Densities of states near the Fermi level for a set of crystals of three elements

Below are densities of states near the Fermi level for 9 crystals of three elements, as obtained from calculations with LDA in FLEUR MaX-R8.1. The crystal structures were relaxed with PBEsol beforehand. Mean atomic mass is given for reference and is fixed by the formula of each crystal.

| crystal | structure | DOS within 0.2 eV of the Fermi level (states/eV per atom) | mean atomic mass (u) |
|---|---|---|---|
| Fe3NiB2 | Fmm2 | 1.0 | 41.3 |
| NiHgF3 | cubic perovskite | 0.7 | 63.3 |
| Cu6PtIr | P-6m2 | 0.6 | 96.1 |
| LaFeO3 | cubic perovskite | 0.5 | 48.6 |
| Ir4Si3Ge | Pm | 0.5 | 115.7 |
| AlRe2B2 | Cmmm | 0.3 | 84.2 |
| KRh2P2 | I4/mmm | 0.3 | 61.4 |
| SrFeO3 | cubic perovskite | 0.2 | 38.3 |
| In2Ag3Au | P-6m2 | 0.2 | 125.0 |

Within this set, density of states near the Fermi level does not follow mean atomic mass in any clear way.